**Films that contain titanium compared by surface energy and work function**

Here we compare 12 films that contain titanium. We calculate their surface energy and work function with LDA, using VASP 6.6.1.

| crystal | crystal structure | film | surface energy (J/m²) | work function (eV) |
|---|---|---|---|---|
| Ti2CoCu(010) | P2_1/m | 6.0 Å | 1.98 | 3.73 |
| TiN(001) | rock salt | 8.3 Å | 1.75 | 3.10 |
| TiTaSi4(010) | P2_1/m | 5.3 Å | 1.83 | 4.76 |
| TiTaAl4(100) | P2/m | 18.1 Å | 1.97 | 4.33 |
| TiNbO4(010) | Cmmm | 10.0 Å | 0.83 | 4.47 |
| Ti2Ag(110) | I4/mmm | 16.1 Å | 2.18 | 4.12 |
| TiVCo2Si2(010) | P2_1/m | 5.4 Å | 3.16 | 4.94 |
| TiClF(11-20) | P6_3/mmc | 6.1 Å | −0.18 | 4.17 |
| TiNiCu(110) | I4mm | 10.8 Å | 2.10 | 4.82 |
| HfTi5N6(100) | C2/m | 4.5 Å | 3.35 | 3.64 |
| TiFe2(10-10) | P6_3/mmc | 7.9 Å | 3.23 | 4.34 |
| TiMo(010) | Cmmm | 4.6 Å | 2.57 | 4.85 |

Of all entries, HfTi5N6(100) shows the highest surface energy (3.35 J/m²), while TiClF(11-20) shows the lowest surface energy (−0.18 J/m²). Here the work function gives no clear guide to the surface energy.